# Density, elastic constant C12, elastic constant C11 and mean nearest-neighbour distance of crystals that contain nitrogen: calculated values

The table below lists the density, elastic constant C12, elastic constant C11 and mean nearest-neighbour distance of 9 crystals that contain nitrogen. All values were calculated with MACE-MPA-0 in MACE.

| crystal | structure | density (g/cm³) | C12 (GPa) | C11 (GPa) | mean nearest-neighbour distance (Å) |
|---|---|---|---|---|---|
| Sn3N4 | Fd-3m | 7.368 | 127 | 235 | 2.126 |
| MgTiN2 | P3m1 | 3.741 | 241 | 214 | 2.032 |
| Mo2N | P-31m | 9.192 | 229 | 384 | 2.105 |
| AlGa2PN2 | P3m1 | 4.488 | 65 | 175 | 2.019 |
| AlNO4 | I-4 | 2.562 | 13 | 121 | 1.447 |
| Hf4Cr2BN | P-3m1 | 11.043 | 84 | 173 | 2.429 |
| Zr2Ti2CN3 | R-3m | 6.236 | 145 | 448 | 2.213 |
| Hf3NbN4 | P4/mmm | 12.326 | 248 | 449 | 2.216 |
| Fe3PdN | Pm-3m | 8.474 | 99 | 232 | 2.077 |

In general, the elastic constant C11 tends to be higher where the elastic constant C12 is higher. A counterexample is provided by MgTiN2 and Sn3N4. With an elastic constant C12 of 241 GPa, MgTiN2 exceeds the 127 GPa of Sn3N4 in this respect, yet its elastic constant C11 is lower: 214 GPa, as opposed to 235 GPa for Sn3N4. The highest elastic constant C11 in the table belongs to Hf3NbN4, with 449 GPa. The lowest elastic constant C11 is that of AlNO4, with 121 GPa.